### Table of minimum direct gaps for crystals of space group R-3 that contain oxygen

The following table gives calculated minimum direct gaps for 7 crystals of space group R-3 that contain oxygen. The calculations used QSGW as implemented in VASP. The calculations start from structures that had already been relaxed with r2SCAN. The mean atomic mass is not a calculated result but follows directly from the chemical formula.

```
crystal    minimum direct gap (eV)  mean atomic mass (u)
La2AlInO6                    7.237                 51.56
ZnGeO3                       6.246                 37.20
TiZnO3                       6.058                 32.25
ZnPbO3                       2.222                 64.12
La2ScAlO6                    7.268                 44.58
ZnSnO3                       4.727                 46.42
La2AlGaO6                    6.955                 47.05
```

- La2ScAlO6 shows the largest minimum direct gap in the table (7.268 eV), while ZnPbO3 shows the smallest minimum direct gap (2.222 eV).
- The minimum direct gap does not follow the mean atomic mass in any evident manner here.
- Of the entries, 3 contain lanthanum. Their minimum direct gap averages 7.153 eV, against 4.813 eV for the others.
- A close match in mean atomic mass between ZnSnO3 (46.42 u) and La2AlGaO6 (47.05 u) does not extend to the minimum direct gap, which is 4.727 eV and 6.955 eV respectively.
- In the series ZnGeO3 6.246 eV, ZnSnO3 4.727 eV, ZnPbO3 2.222 eV, where one element moves down its group of the periodic table, the minimum direct gap falls at each step.